# A table of surface energy and mean nearest-neighbour distance for films with (11-20) faces that contain sulfur

Using the chgnet package with CHGNet 0.3.0, the surface energy and mean nearest-neighbour distance were calculated for 9 films with (11-20) faces that contain sulfur. The table below shows what came out.

```
crystal,crystal structure,film,surface energy (J/m²),mean nearest-neighbour distance (Å)
LiNbS2(11-20),P6_3/mmc,8.3 Å,0.829,2.46
ZnS(11-20),wurtzite,5.8 Å,0.387,2.30
NaCrSeS(11-20),R3m,7.4 Å,0.346,2.48
LiScS2(11-20),P-6m2,4.3 Å,0.318,2.47
NaCu4S4(11-20),P-3m1,7.5 Å,0.221,2.26
NaBiS2(11-20),R-3m,6.1 Å,0.212,2.76
Ni2SeS(11-20),P-6m2,5.4 Å,0.181,2.26
Ca2Zn2SeS3(11-20),P3m1,4.2 Å,0.161,2.43
CdHgTeS(11-20),P3m1,4.4 Å,0.049,2.56
```

Sorting the crystals by mean nearest-neighbour distance does not bring any order into the surface energy. In this table, the two properties are not clearly related.